Here we give calculated surface energy and work function for 13 films that contain sulfur. All values come from PBEsol runs in GPAW.

```
crystal,crystal structure,film,surface energy (J/m²),work function (eV)
Nb2CS(11-20),P6_3/mmc,8.2 Å,2.2,4.087
RuS2(100),Pnnm,4.5 Å,2.2,4.945
CdS(110),rock salt,9.5 Å,0.8,5.007
Cd2SeS(11-20),R-3m,5.9 Å,0.8,5.043
HfTiS4(010),Cmmm,4.2 Å,0.8,5.923
BaNiS2(100),P4/nmm,6.5 Å,0.7,3.958
YS(001),rock salt,16.4 Å,0.7,2.449
LaS(001),rock salt,5.8 Å,0.7,2.366
ReTeS(001),F-43m,15.0 Å,0.7,4.771
NbS2(001),I4_1/amd,9.5 Å,0.6,5.098
Pb6SeS5(100),C2/m,18.9 Å,0.5,4.221
CuS2(001),Pa-3,8.6 Å,0.3,5.194
Ni2SeS(11-20),P-6m2,3.5 Å,0.3,4.833
```

Here the work function does not follow the surface energy in any obvious way. The largest work function in the table belongs to HfTiS4(010) (5.923 eV), the smallest to LaS(001) (2.366 eV).